For 17 crystals that contain selenium, we calculated the band gaps with G0W0@PBE in ABINIT 10.8.3, and the results are collected below. The crystal structures were relaxed beforehand with PBEsol. Unlike the other columns, the mean atomic mass comes straight from the formula rather than from the calculations.

| crystal | mean atomic mass (u) | band gap (eV) |
|---|---|---|
| K2Se (antifluorite) | 52.39 | 3.8 |
| Be2SeS (P-4m2) | 32.26 | 3.8 |
| MgSe (NiAs type) | 51.64 | 3.6 |
| CaSe (rock salt) | 59.52 | 3.6 |
| RbAuSe (Cmcm) | 120.47 | 2.8 |
| Zn2SeS (P-4m2) | 60.45 | 2.5 |
| Zn2SeS (P3m1) | 60.45 | 2.5 |
| ZnSe (zinc blende) | 72.18 | 2.1 |
| CsKCdSe2 (P-4m2) | 88.47 | 2.0 |
| Zn2CdSe2S (P3m1) | 72.20 | 1.9 |
| Zn2TeSe (P3m1) | 84.33 | 1.2 |
| KAu3Se2 (P-3m1) | 131.32 | 1.1 |
| MgHgTeSe (Pmm2) | 107.87 | 1.0 |
| Zn3TeSeS (P3m1) | 72.46 | 1.0 |
| ZrSe2 (P4_2/nmc) | 83.06 | 0.9 |
| ZrHfSe4 (P-4m2) | 97.60 | 0.7 |
| RuSe2 (Pnnm) | 86.34 | 0.7 |

The band gap and the mean atomic mass run roughly against each other in this table, in that a larger band gap usually comes with a lower mean atomic mass. Comparing RbAuSe and Zn3TeSeS shows an exception. The band gap is larger for RbAuSe (2.8 eV) than for Zn3TeSeS (1.0 eV). The mean atomic mass, however, is higher for RbAuSe (120.47 u) than for Zn3TeSeS (72.46 u). Averaged over the 3 entries that contain tellurium, the band gap comes to 1.1 eV, against 2.3 eV for the remaining crystals.